Let us work through a set of 14 crystals of space group P3m1. Their elastic constant C13, longitudinal speed of sound, shear modulus and elastic constant C12 were calculated with UPET at the PET-OMat-S level and are listed below.

```
crystal       C13 (GPa)  longitudinal speed of sound (km/s)  shear modulus (GPa)  C12 (GPa)
SiSn2                22                                4.08                   27         26
Ga2CS                24                                5.55                   49         53
ZnCd7Se8             31                                3.55                   16         37
AlIn2Sb2N            32                                3.51                   14         39
AlGeP                32                                6.36                   46         43
BaSiBH               34                                5.39                   55          5
Si5Pb                37                                5.26                   36         39
AlB3P2N2             60                                9.99                   98        115
TaWSi2C4            120                                6.27                   82        134
VMoSi2C4            135                                8.24                   83        120
TaNbCr2C2           140                                6.21                   99        130
TaNb3Mo2C3          150                                6.30                  103        128
TaNbVC3             182                                7.53                  183        169
Zr2HfTaNb2N6        223                                6.44                  105        179
```

Reading down the longitudinal speed of sound column, AlB3P2N2 has the highest value at 9.99 km/s, and AlIn2Sb2N has the lowest at 3.51 km/s. Now compare shear modulus with longitudinal speed of sound. On the whole, the crystals with a higher shear modulus are also the ones whose longitudinal speed of sound is higher. Compare TaNbCr2C2 and AlGeP. TaNbCr2C2 has the higher shear modulus, 99 GPa against 46 GPa. But its longitudinal speed of sound, 6.21 km/s, is lower than the 6.36 km/s of AlGeP. AlB3P2N2 and TaNbCr2C2 have almost equal shear modulus, 98 GPa and 99 GPa. Their longitudinal speed of sound, however, is quite different, 9.99 km/s for AlB3P2N2 and 6.21 km/s for TaNbCr2C2.